Crystals of space group P-43m: calculated band gap, mean nearest-neighbour distance and density

Using rSCAN calculations run in GPAW 26.7.0, the band gap, mean nearest-neighbour distance and density were determined for 8 crystals of space group P-43m. The results are shown below.

| crystal | band gap (eV) | mean nearest-neighbour distance (Å) | density (g/cm³) |
|---|---|---|---|
| TaCu3Se4 | 1.770 | 2.4453 | 6.251 |
| Al4As3P | 1.687 | 2.4155 | 3.392 |
| AlGa3P4 | 1.924 | 2.3670 | 3.641 |
| Be4TeS3 | 2.243 | 2.1772 | 3.303 |
| Si7C | 0.000 | 2.1306 | 2.507 |
| Si5C3 | 0.000 | 1.9886 | 2.928 |
| Si3C5 | 1.706 | 1.7417 | 3.270 |
| SiC7 | 2.949 | 1.6267 | 3.414 |

In these crystals, a larger band gap generally goes along with a higher density. Comparing Be4TeS3 with TaCu3Se4 shows a departure from the tendency: Be4TeS3 has the larger band gap (2.243 eV versus 1.770 eV) but the lower density (3.303 g/cm³ versus 6.251 g/cm³).